The table lists the density and volume per atom of 12 crystals that contain oxygen, calculated with rev-vdW-DF2 in VASP. We take the mean atomic mass from the formula. It is not a calculation result.

```
crystal,structure,density (g/cm³),mean atomic mass (u),volume per atom (Å³)
TiO2,P4_2/mnm,4.2,27,10.5
CoO,WC type,6.8,37,9.2
Ag2O,Pn-3m,7.2,77,17.9
SiO2,P6_422,2.4,20,13.9
RhO2,fluorite,7.7,45,9.7
FeO,rock salt,6.1,36,9.8
Al2O3,R-3,3.7,20,9.1
Sb2O3,Fd-3m,5.7,58,17.0
BiClO,P4/nmm,7.7,87,18.8
TiO2,I4_1/amd,3.8,27,11.5
FeH2O2,P-3m1,3.7,18,8.0
TiO,P4/mmm,3.3,32,16.2
```

In general, where the density is higher, the mean atomic mass is higher too. The trend fails for CoO against Sb2O3: CoO leads in density (6.8 g/cm³ against 5.7 g/cm³), but its mean atomic mass is lower (37 u against 58 u). Density is mean atomic mass divided by volume per atom. For Sb2O3 the volume per atom is 17.0 Å³, against 9.2 Å³ for CoO, and this is enough to make Sb2O3 the less dense crystal although its atoms are heavier.